The table below lists the maximum atomic spin moment and gap between filled and empty levels of 6 hafnium vacancies, which I calculated with HSE06 in VASP 6.6.1. All structures used here had already been relaxed with PBE.

```
crystal    crystal structure                                                      defect  max. spin moment of an atom (μB)  gap between filled and empty levels (eV)
HfSeS                      –  Hf vacancy (next to 4 S and 2 Se), sheet, cell of 35 atoms                             0.448                                     0.000
Hf5SiN8                F-43m                  Hf vacancy (4-fold site), cell of 27 atoms                             0.415                                     0.000
ZrHf2TiO8              P-42m                                Hf vacancy, cell of 23 atoms                             0.378                                     0.168
HfO2                  P2_1/c                                Hf vacancy, cell of 23 atoms                             0.747                                     0.363
Hf3GeO8                P-43m                                Hf vacancy, cell of 23 atoms                             0.667                                     1.078
HfTiO4                Pmn2_1                                Hf vacancy, cell of 23 atoms                             0.917                                     2.399
```

I find the largest maximum atomic spin moment for the Hf vacancy in HfTiO4, 0.917 μB, and the smallest maximum atomic spin moment for the Hf vacancy in ZrHf2TiO8, 0.378 μB. Gap between filled and empty levels and maximum atomic spin moment broadly move together. Most crystals with a larger gap between filled and empty levels also have a larger maximum atomic spin moment. Not every crystal fits. Compared with the Hf vacancy in HfSeS, the Hf vacancy in ZrHf2TiO8 has a larger gap between filled and empty levels (0.168 eV versus 0.000 eV) but a smaller maximum atomic spin moment (0.378 μB versus 0.448 μB).